# Crystals that contain platinum, calculated densities of states near the Fermi level

The table below lists densities of states near the Fermi level for 15 crystals that contain platinum, calculated with PBE in GPAW. Geometries come from an earlier relaxation with r2SCAN. Unlike the other columns, mean atomic mass follows from the formula alone.

| crystal | structure | DOS within 0.2 eV of the Fermi level (states/eV per atom) | mean atomic mass (u) |
|---|---|---|---|
| Pt6Si2Pb | P-6 | 0.200 | 159.3 |
| Hg4Pt | Im-3m | 0.200 | 199.5 |
| Pt6Si2Ge | P-6 | 0.203 | 144.4 |
| Li4Pt | Im-3m | 0.225 | 44.6 |
| Pt2SiSn | Pmn2_1 | 0.281 | 134.2 |
| Al5CuPt2 | Pm | 0.300 | 73.6 |
| Mg3PtTe2Se2 | Pmmm | 0.339 | 85.1 |
| Al3Cu2Pt | Fmm2 | 0.348 | 67.2 |
| PtBi2 | P31m | 0.402 | 204.3 |
| Zr2TiPtSi4 | Pm | 0.481 | 67.2 |
| ZrTi2PtSi4 | Pm | 0.570 | 61.8 |
| Ta6PtRh | P4/mmm | 0.823 | 173.0 |
| PtRhW6 | P4/mmm | 0.894 | 175.1 |
| NbPt2Mo | Pm | 0.897 | 144.8 |
| Ta3Nb3AlPt | R3 | 1.351 | 130.5 |

Across these crystals, density of states near the Fermi level and mean atomic mass vary without a clear connection.